Crystals of space group C2/m that contain fluorine compared by net spin moments per atom

None of the values in this table are measured. The net spin moments per atom of these 9 crystals of space group C2/m that contain fluorine come from r2SCAN calculations carried out in VASP. The structures used here had already been relaxed with another method, PBE+U. Do not confuse the mean atomic mass with the calculated values. It is taken from the formula.

| crystal | net moment per atom (μB) | mean atomic mass (u) |
|---|---|---|
| Na2V2O3F2 | 0.00 | 25.98 |
| K2V2O3F2 | 0.00 | 29.56 |
| Rb2LiNi3F12 | 0.06 | 32.33 |
| Zr2NiCu2F14 | 0.10 | 33.38 |
| Zr2MnCuF11 | 0.33 | 33.99 |
| Rb2V2O3F2 | 0.00 | 39.87 |
| Zr2MnAu2F14 | 0.26 | 47.23 |
| CrAg2O2F | 0.50 | 53.12 |
| Hf2MnTl2F14 | 0.26 | 57.19 |

In most cases, going to a crystal with a higher mean atomic mass also brings a larger net spin moment per atom. A counterexample is Rb2V2O3F2, which has a higher mean atomic mass than Rb2LiNi3F12 (39.87 u against 32.33 u) and still a net spin moment per atom that is smaller (0.00 μB against 0.06 μB). A similar mean atomic mass does not mean a similar net spin moment per atom. For Zr2NiCu2F14 the values are 33.38 u and 0.10 μB, for Zr2MnCuF11 they are 33.99 u and 0.33 μB. The mean net spin moment per atom is 0.00 μB for the 3 crystals that contain vanadium and 0.25 μB for all the others. Calculations of this kind do not show whether all of these crystals can be made. Some of them exist only on paper.